Listed here are 8 crystals that contain sulfur with their Poisson's ratio, effective hole mass and Young's modulus, all calculated with PBE+D3(BJ) using VASP 6.6.1.

| crystal | Poisson's ratio | hole mass (mₑ) | Young's modulus (GPa) |
|---|---|---|---|
| Sc2Zn2S5 (P-3m1) | 0.265 | 1.0 | 79 |
| W2TeS3 (Pmc2_1) | 0.194 | 0.8 | 107 |
| Hf3SeS5 (R3) | 0.210 | 0.6 | 68 |
| ZrHf2TiS8 (P2/m) | 0.210 | 0.6 | 72 |
| Al4Se3S (P3m1) | 0.248 | 0.5 | 47 |
| Zr2HfSeS5 (P3m1) | 0.213 | 0.3 | 68 |
| ZrHfSeS3 (P3m1) | 0.213 | 0.3 | 67 |
| Te2S (C2) | 0.239 | 0.2 | 51 |

The effective hole masses and Young's moduli broadly rise together: crystals with a larger effective hole mass mostly show a higher Young's modulus. Al4Se3S is an exception: its effective hole mass is larger than that of Zr2HfSeS5 (0.5 mₑ against 0.3 mₑ), yet its Young's modulus is lower (47 GPa against 68 GPa).